The table below gives the surface energy and work function of 9 films with (100) faces. I calculated all values with LDA in Quantum ESPRESSO.

\begin{tabular}{lrrrr}
\hline
crystal & crystal structure & film & surface energy (J/m²) & work function (eV) \\
\hline
Y2Sc2InN5(100) & C2/m & 4.7 Å & 3.1 & 3.50 \\
YB4(100) & P4/mbm & 7.0 Å & 2.8 & 3.94 \\
TiSi(100) & Pnma & 9.6 Å & 2.8 & 3.24 \\
WP(100) & Pnma & 8.5 Å & 2.6 & 5.16 \\
TaAs(100) & I4\_1md & 6.8 Å & 2.6 & 5.03 \\
Sc3CoC4(100) & Immm & 8.4 Å & 2.6 & 4.07 \\
LiZrSiP(100) & P4/nmm & 5.3 Å & 2.2 & 4.32 \\
IrSbS(100) & Pmn2\_1 & 11.5 Å & 1.7 & 5.27 \\
Sc2SeS2(100) & I-4m2 & 11.3 Å & 0.6 & 5.86 \\
\hline
\end{tabular}

Among these crystals, the work function reaches its maximum of 5.86 eV for Sc2SeS2(100) and its minimum of 3.24 eV for TiSi(100). As a tendency, the work function and the surface energy run in opposite directions: the crystals whose work function is larger mostly have a surface energy that is lower. WP(100) does not fit this tendency: its work function is larger than that of LiZrSiP(100) (5.16 eV against 4.32 eV), yet its surface energy is higher (2.6 J/m² against 2.2 J/m²).